Using Quantum ESPRESSO at the AM05 level, we computed the band gaps of 10 crystals of space group R3m that contain nitrogen. The table collects these results. We did not relax the structures again, since they had already been relaxed with PBEsol. The mean atomic mass in the table is not a result of the calculations. It follows from the formula alone. Band gaps from AM05 tend to come out smaller than measured values. Calculations of this kind do not tell us whether all of these crystals can be made, and some of them exist only on paper.

| crystal | mean atomic mass (u) | band gap (eV) |
|---|---|---|
| TaNbCN | 75.0 | 0.00 |
| Zr2TaNb2N5 | 61.9 | 0.00 |
| TaMoCN | 75.7 | 0.00 |
| Zr2HfNb2N5 | 61.7 | 0.00 |
| AlInSbN | 69.4 | 0.00 |
| Y2ScGaN4 | 43.6 | 0.49 |
| ZnSiN2 | 30.4 | 0.70 |
| ScGaIn2N4 | 50.0 | 1.20 |
| Al4InN5 | 29.3 | 1.38 |
| Sc2GaIn2N5 | 45.9 | 1.67 |

Compare the mean atomic mass with the band gap: where the first is higher, the second is usually smaller. The tendency does not hold for ScGaIn2N4 and Y2ScGaN4. The mean atomic mass of ScGaIn2N4 is higher, 50.0 u against 43.6 u, but its band gap, 1.20 eV, is larger than that of Y2ScGaN4, 0.49 eV.